For 15 crystals that contain scandium, we calculated band gap, volume per atom and formation energy with PBEsol as implemented in VASP 6.6.1, and the results are collected below.

| crystal | structure | band gap (eV) | volume per atom (Å³) | formation energy (eV/atom) |
|---|---|---|---|---|
| La2ScAlO6 | R-3 | 4.4 | 11.904 | -3.53 |
| Lu4ScAl2GaO12 | R3 | 3.8 | 11.301 | -3.29 |
| ScGa3O6 | R32 | 3.4 | 10.205 | -2.35 |
| ScAl2Ga2InN6 | Cm | 2.0 | 12.168 | -0.94 |
| ScGaIn2O6 | P-3m1 | 1.7 | 12.190 | -2.20 |
| La2Sc2N3F3 | Pm | 1.4 | 14.830 | -2.53 |
| Sc2Se3 | C2/m | 0.6 | 23.463 | -1.66 |
| ScAlCO | R-3m | 0.3 | 11.527 | -1.77 |
| LuScNi2Sb2 | R3m | 0.2 | 19.028 | -0.92 |
| Sc4Te3Se | C2/m | 0.0 | 23.297 | -1.30 |
| Y3Sc3FeP2 | Amm2 | 0.0 | 20.239 | -0.75 |
| ScPb2BiS6 | Fm-3m | 0.0 | 24.989 | -0.31 |
| ScNbGa2Sb2 | Amm2 | 0.0 | 19.375 | -0.37 |
| ScBSb2 | Amm2 | 0.0 | 20.616 | 0.10 |
| Sc6SnB2Sb | P4/mmm | 0.0 | 19.397 | -0.67 |

At one end of the formation energy range we find ScBSb2 with 0.10 eV/atom, and at the other end La2ScAlO6 with -3.53 eV/atom. For most of these crystals, a higher formation energy goes along with a smaller band gap. Look at ScAl2Ga2InN6 and ScAlCO to see that the rule is not strict: ScAl2Ga2InN6 has a higher formation energy (-0.94 eV/atom against -1.77 eV/atom), but a larger band gap (2.0 eV against 0.3 eV). Sc4Te3Se and LuScNi2Sb2 form one more exception. Although LuScNi2Sb2 has the higher formation energy (-0.92 eV/atom, compared with -1.30 eV/atom for Sc4Te3Se), the band gap of LuScNi2Sb2 is larger, at 0.2 eV against 0.0 eV. The 5 crystals that contain oxygen have a mean formation energy of -2.63 eV/atom, and the others one of -0.93 eV/atom.